# A look at formation energy and mean nearest-neighbour distance in crystals of four elements

For 10 crystals of four elements, the formation energy and mean nearest-neighbour distance listed here come from calculations with MACE-MPA-0, carried out in MACE 0.3.16. The mean atomic mass shown alongside follows from the formula alone and is not a calculated result.

| crystal | structure | formation energy (eV/atom) | mean nearest-neighbour distance (Å) | mean atomic mass (u) |
|---|---|---|---|---|
| Fe2Ni2PdPt3 | Pmmm | -0.18 | 2.661 | 115 |
| Hf3CoRu2As3 | Amm2 | -0.78 | 2.547 | 113 |
| CaLu2ZrCu4 | R-3m | -0.16 | 2.821 | 92 |
| Cu2ZnSnSe4 | I-42m | -0.40 | 2.465 | 78 |
| Zr2HfPb3O9 | P3m1 | -2.64 | 2.133 | 75 |
| Ga2In3AsP4 | R3m | -0.28 | 2.504 | 68 |
| RbHf2InO6 | P4/mmm | -2.72 | 2.168 | 65 |
| ZrTiSi3Ge | C2 | -0.48 | 2.631 | 49 |
| K2TaSbO6 | Fm-3m | -2.26 | 2.176 | 48 |
| Al5InP4N2 | Pm | -0.60 | 2.127 | 33 |

Broadly speaking, a larger mean nearest-neighbour distance goes hand in hand with a higher formation energy in this table. The comparison between Hf3CoRu2As3 and Cu2ZnSnSe4 breaks the pattern. The mean nearest-neighbour distance is 2.547 Å for Hf3CoRu2As3 and 2.465 Å for Cu2ZnSnSe4, but the formation energy of Hf3CoRu2As3, -0.78 eV/atom, is lower than the -0.40 eV/atom found for Cu2ZnSnSe4. Although Zr2HfPb3O9 and Al5InP4N2 share almost the same mean nearest-neighbour distance, namely 2.133 Å and 2.127 Å, they differ markedly in formation energy, with -2.64 eV/atom and -0.60 eV/atom. These calculations say nothing about whether each crystal can be made in practice, and a few of them have so far existed only on paper.